# Calculated outward shift of the neighbours, defect formation energy and density of states near the Fermi level of point defects in crystals that contain silicon

The data set covers 6 point defects in crystals that contain silicon. For each of them it gives the outward shift of the neighbours, defect formation energy and density of states near the Fermi level, calculated with r2SCAN using the unnamed code.

```
crystal,crystal structure,defect,mean outward shift of neighbours (Å),defect formation energy (eV),DOS within 0.4 eV of the Fermi level (states/eV per atom)
SiGe2Pb,Pmn2_1,"Ge vacancy (next to 1 Pb and 3 Si), cell of 31 atoms",-0.4,1.73,0.254
PdPt3Si4,Pm,"Pt vacancy (site 1 of 3), cell of 31 atoms",-0.1,1.90,0.244
NiPt3Si4,Pm,"Pt vacancy (site 3 of 3), cell of 31 atoms",-0.1,1.75,0.260
CoNi3Si8,P4/mmm,"Co vacancy, cell of 47 atoms",-0.1,3.48,0.222
Ba5Si3,P4/ncc,"Si vacancy (next to 1 Si), cell of 31 atoms",0.0,1.75,0.528
Ti3VSi4,Pmmm,"V-on-Si antisite (site 1 of 2), cell of 32 atoms",0.0,0.33,0.624
```

- Crystals with a higher density of states near the Fermi level mostly have a lower defect formation energy, though not every pair follows this.
- Against this tendency, the Si vacancy in Ba5Si3 has a higher density of states near the Fermi level than the Ge vacancy in SiGe2Pb (0.528 states/eV per atom against 0.254 states/eV per atom) but a higher defect formation energy (1.75 eV against 1.73 eV).
- Of all entries, the Co vacancy in CoNi3Si8 has the highest defect formation energy (3.48 eV) and the V-on-Si antisite in Ti3VSi4 the lowest (0.33 eV).

All defects are taken as neutral. Their energies refer to exchange of atoms with the pure elements.